Using SIESTA 5.4.2 at the WC level, we obtain the effective electron mass and band gap for 9 crystals that contain magnesium. The table below summarizes them. Before these calculations, we relax the crystal structures with PBE. The column of mean atomic masses follows from the formulas and owes nothing to the calculations.

```
crystal              mean atomic mass (u)  electron mass (mₑ)  band gap (eV)
MgZnCd2Se4 (I-4)                     78.8                 0.1          1.116
Sr3MgNb2O9 (P-3m1)                   41.1                 0.7          2.657
MgZn7O8 (Pm)                         38.1                 0.2          1.063
Mg2ZnCdO4 (P4mm)                     36.3                 0.2          0.454
Mg2As2O7 (C2/m)                      28.2                 0.4          2.869
Li2MgNb2O7 (I4/mmm)                  28.0                 0.4          1.369
MgCdC2O6 (R-3)                       25.7                 0.9          3.403
MgZnAl4O8 (F-43m)                    23.3                 0.3          4.307
Mg6ZnO7 (R-3m)                       23.1                 0.4          3.346
```

The table shows a general tendency for the band gap to drop as the mean atomic mass grows. MgZnCd2Se4 and Mg2ZnCdO4 depart from the trend. With a mean atomic mass of 78.8 u, MgZnCd2Se4 exceeds Mg2ZnCdO4 (36.3 u), yet the band gap of MgZnCd2Se4, 1.116 eV, is larger than that of Mg2ZnCdO4, 0.454 eV. WC usually underestimates band gaps compared with measurement.